For 11 point defects in crystals that contain tellurium, unnamed-code calculations at the PBEsol level give the defect formation energy, maximum gap near the Fermi level and maximum shift of a host atom shown below.

```
crystal       crystal structure                                                                      defect  defect formation energy (eV)  max. gap near the Fermi level (eV)  max. shift of a host atom (Å)
Cd3Hg3Te4Se2                 Cm                                  Se vacancy (site 1 of 2), cell of 23 atoms                          1.90                                 0.3                           1.56
Zn2CdTe2S                    Cm                        Te vacancy (next to 1 Cd and 3 Zn), cell of 35 atoms                          2.83                                 1.0                           1.41
Na2Cu2TeO6                 C2/m                                                Cu vacancy, cell of 32 atoms                          1.53                                 0.8                           0.38
MgMnTeO6                   P312                                                 O vacancy, cell of 26 atoms                          2.82                                 0.9                           0.26
ZnCdTe2                      Cm                                  Zn vacancy (site 1 of 2), cell of 31 atoms                          2.27                                 0.9                           0.24
Zn3TeO6                      R3                                  Zn vacancy (site 1 of 3), cell of 39 atoms                          5.56                                 1.2                           0.22
PtSnTeSe2S                    –                                  Se-on-Pt antisite, sheet, cell of 36 atoms                          1.62                                 1.0                           0.20
ZnHg2Te3                     C2  Hg-on-Zn antisite, −2% biaxial strain in the (100) plane, cell of 24 atoms                          0.37                                 0.3                           0.20
Zn2Cd3TeS4                I-4m2                                  Cd vacancy (next to 4 S), cell of 29 atoms                          3.49                                 1.1                           0.18
Cd2TeSe                      Cm                           Se-on-Te antisite (site 1 of 3), cell of 24 atoms                         -0.34                                 0.3                           0.15
Bi5SbTe9                      –                    Bi-on-Te antisite (site 7 of 9), sheet, cell of 30 atoms                          1.17                                 0.7                           0.12
```

Of all entries, the Zn vacancy in Zn3TeO6 has the highest defect formation energy (5.56 eV) and the Se-on-Te antisite in Cd2TeSe the lowest (-0.34 eV). Crystals with a higher defect formation energy mostly have a larger maximum gap near the Fermi level as well. Against this tendency, the defect formation energy of the Se vacancy in Cd3Hg3Te4Se2 exceeds that of the Cu vacancy in Na2Cu2TeO6 (1.90 eV against 1.53 eV), while its maximum gap near the Fermi level is smaller: 0.3 eV against 0.8 eV. For the 3 crystals that contain oxygen, the mean defect formation energy comes to 3.30 eV. The remaining crystals give 1.66 eV.